Calculated linear thermal expansion coefficient at 300 K, density and Grüneisen parameter for crystals that contain oxygen

The table lists the linear thermal expansion coefficient at 300 K, density and Grüneisen parameter of 7 crystals that contain oxygen, calculated with PET-OMAD-S in UPET.

```
crystal	structure	linear thermal expansion at 300 K (×10⁻⁶/K)	density (g/cm³)	Grüneisen parameter at 300 K
GaInO2	R-3m	8.6	7.053	1.3
BaTaO3	cubic perovskite	5.6	8.991	1.3
NaNbO3	R3c	9.2	4.542	1.1
MgO	wurtzite	4.7	2.813	0.6
SrCa3O4	Pm-3m	13.4	3.906	1.7
GeO2	Pa-3	6.9	6.650	1.6
NaLi2Rh3O6	C2/m	18.6	6.195	2.1
```

Among these crystals, the density was highest for BaTaO3, with 8.991 g/cm³, and lowest for MgO, with 2.813 g/cm³. The Grüneisen parameter and the density did not follow each other in any evident way.